I used UPET with PET-OMAD-S to calculate the surface energy and mean nearest-neighbour distance of 8 films that contain phosphorus. The table collects the results.

\begin{tabular}{lrrrr}
\hline
crystal & crystal structure & film & surface energy (J/m²) & mean nearest-neighbour distance (Å) \\
\hline
Li2GaPTe(110) & P4/mmm & 10.1 Å & 0.326 & 2.53 \\
GaInAsP(11-20) & R3m & 4.1 Å & 0.497 & 2.39 \\
Al3Sb2P(100) & I-4m2 & 4.2 Å & 0.599 & 2.47 \\
Ga3SbAsP(010) & Imm2 & 6.1 Å & 0.645 & 2.43 \\
AlGa3AsP3(010) & Cm & 9.8 Å & 0.838 & 2.35 \\
Al2Ga2InP5(100) & Imm2 & 7.8 Å & 0.877 & 2.36 \\
AlB2AsP2(11-20) & P3m1 & 7.0 Å & 1.062 & 2.01 \\
RuPSe(010) & P2\_1/c & 5.9 Å & 1.307 & 2.29 \\
\hline
\end{tabular}

No crystal here has a surface energy above that of RuPSe(010) (1.307 J/m²) or below that of Li2GaPTe(110) (0.326 J/m²). In most pairs of crystals, the one with the larger mean nearest-neighbour distance has the lower surface energy. The tendency does not hold for Al3Sb2P(100) and GaInAsP(11-20). The mean nearest-neighbour distance of Al3Sb2P(100) is larger (2.47 Å against 2.39 Å), but its surface energy (0.599 J/m²) is higher than that of GaInAsP(11-20) (0.497 J/m²). A mean surface energy of 0.637 J/m² is found for the 5 crystals that contain gallium, against 0.989 J/m² for the remaining ones.